# Table of band gaps for crystals with the cubic perovskite structure that contain oxygen

We calculated the band gaps of 6 crystals with the cubic perovskite structure that contain oxygen with optB88-vdW, using SIESTA, and collected the results in this table. The structures used here come from an earlier relaxation with PBE. The mean atomic mass isn't a calculated result. It follows directly from the formula.

```
crystal  band gap (eV)  mean atomic mass (u)
PbZrO3            2.31                    69
PbTiO3            1.69                    61
MnHgO3            0.00                    61
SrCoO3            0.00                    39
SnPbO3            0.62                    75
HgReO3            0.00                    87
```

On average, the band gap is 1.54 eV for the 3 crystals that contain lead and 0.00 eV for the rest. The mean atomic mass doesn't follow the band gap in any obvious pattern across this table.